For 11 point defects in crystals that contain sulfur, distance to the site's neighbours and change in volume per atom were calculated with MACE-MPA-0, using MACE.

```
crystal,crystal structure,defect,mean distance to neighbours (Å),change in volume (%)
MnS,R-3m,"Br-doped, cell of 28 atoms",2.8059,3.89
Zn8TeS7,P3m1,12.5% Ga,2.4719,2.12
Cu2SiS3,Cmc2_1,"As-doped, cell of 36 atoms",2.3430,0.84
CaZrS3,Pnma,"Se-doped, cell of 40 atoms",2.6919,0.59
FeS2,Pnnm,"Cl-doped, +2% biaxial strain in the (001) plane, cell of 24 atoms",2.3726,0.56
Cd8Te3SeS4,P3m1,12.5% P,2.5282,-0.02
TiS,NiAs type,"Mo-doped, cell of 36 atoms",2.4868,-0.45
PtS,P4_2/mmc,25% P,2.3199,-0.83
Cd2SeS,P3m1,25% Ga,2.5321,-2.30
Cd6Se5S,R3,"Cu-doped, cell of 24 atoms",2.4615,-2.62
EuPbS2,R-3m,25% Li,2.9506,-2.69
```

The largest change in volume per atom belongs to Br-doped MnS (3.89 %), the smallest to EuPbS2 with 25% Li (−2.69 %). In this table the distance to the site's neighbours and the change in volume per atom show no clear relation. Zn8TeS7 with 12.5% Ga and Cu-doped Cd6Se5S match in distance to the site's neighbours (2.4719 Å against 2.4615 Å) but not in change in volume per atom (2.12 % against −2.62 %).